Minimum direct gaps of crystals of space group R-3c that contain oxygen

The table covers 7 crystals of space group R-3c that contain oxygen. Its columns give the minimum direct gaps, as calculated with SCAN in VASP 6.6.1. All structures were first relaxed with r2SCAN. The values were then calculated on these structures. Unlike the other values, the mean atomic mass follows directly from the formula.

```
crystal	mean atomic mass (u)	minimum direct gap (eV)
MgCO3	17	6.3
CaCO3	20	5.8
SrCO3	30	5.4
LaAlO3	43	4.5
GaInO3	47	2.1
LaGaO3	51	4.4
LaYO3	55	4.9
```

Most crystals with a higher mean atomic mass show a smaller minimum direct gap. LaYO3 goes against this tendency when set beside GaInO3. Its mean atomic mass is higher (55 u against 47 u). Its minimum direct gap is larger (4.9 eV against 2.1 eV). Averaged over the 3 crystals that contain carbon, the minimum direct gap is 5.8 eV. Averaged over the others, it is 4.0 eV. Of the crystals in the table, MgCO3 has the largest minimum direct gap, at 6.3 eV. GaInO3 has the smallest, at 2.1 eV. In the series MgCO3 6.3 eV, CaCO3 5.8 eV, SrCO3 5.4 eV, one element moves down its group. The minimum direct gap falls at each step.